**Mean nearest-neighbour distance and band gap of crystals of space group I-42d**

For 10 crystals of space group I-42d, the table gives the mean nearest-neighbour distance and band gap as calculated with WC in SIESTA. Mean atomic masses come straight from the formula, not from the calculations.

| crystal | mean nearest-neighbour distance (Å) | mean atomic mass (u) | band gap (eV) |
|---|---|---|---|
| ZnSnSb2 | 2.70 | 106.9 | 0.0 |
| MgCdTe2 | 2.80 | 98.0 | 1.6 |
| InCuSe2 | 2.48 | 84.1 | 0.0 |
| MgSnAs2 | 2.63 | 73.2 | 0.4 |
| CdSiAs2 | 2.45 | 72.6 | 0.5 |
| InAgS2 | 2.50 | 71.7 | 0.3 |
| MgGeAs2 | 2.51 | 61.7 | 0.5 |
| GaCuS2 | 2.28 | 49.3 | 1.0 |
| CaGeN2 | 2.02 | 35.2 | 2.6 |
| MgGeN2 | 1.94 | 31.2 | 2.5 |

In most cases, a crystal with a higher mean atomic mass has a smaller band gap. Against this tendency, MgCdTe2 has a higher mean atomic mass than InAgS2 (98.0 u against 71.7 u) and still a larger band gap (1.6 eV against 0.3 eV). For the 3 crystals that contain germanium, the band gap averages 1.9 eV. The other crystals average 0.5 eV.